Calculations with SevenNet-0 in SevenNet 0.13.0 give the shear modulus and Debye temperature of the 16 crystals of 5 elements listed in the table below. The mean atomic mass needs no calculation of this kind, since the formula determines it.

```
crystal	structure	shear modulus (GPa)	elastic Debye temperature (K)	mean atomic mass (u)
NaLi3H8Cl4O4	C2/m	10.8	358.5	12.9
Li2Al2Si3GeO12	P1	65.2	670.8	20.8
MgAl3GaCdO8	R3m	64.0	564.0	29.7
MgAl2Ga2CdO8	Imm2	61.3	527.9	32.7
ZrSiGeSnO8	Pmmm	96.3	624.6	36.6
HfTiSiGeO8	Imm2	113.4	656.3	37.9
BaCaScNbO6	R3	68.7	515.1	41.1
NaLiCuW2O8	P1	32.5	330.5	45.3
Al3GaIn2P5N	P31m	30.3	348.5	45.8
LuScAlInO6	R3	63.6	465.1	45.8
Ti4Pb2ClO9F	Cm	34.3	343.6	47.3
BaSrHfTiO6	F-43m	94.5	521.2	54.7
La8TeSe2SO8	C2/m	38.1	300.1	77.8
Ti2TaPd3Si2Ge	Pm	39.3	287.3	80.5
Ga2CuAgTeSe3	P1	14.3	183.7	84.4
Co2Cu2AgAuSn2	Pmmm	23.9	203.9	98.4
```

A higher Debye temperature mostly goes together with a higher shear modulus in this table, although some crystals depart from this. One departure from the rule is found in NaLi3H8Cl4O4, whose Debye temperature of 358.5 K is higher than the 287.3 K of Ti2TaPd3Si2Ge, while its shear modulus of 10.8 GPa is lower than the 39.3 GPa of Ti2TaPd3Si2Ge. The 3 crystals that contain copper have a mean shear modulus of 23.6 GPa, the others one of 60.0 GPa. The shear modulus spans a range from 10.8 GPa for NaLi3H8Cl4O4 up to 113.4 GPa for HfTiSiGeO8.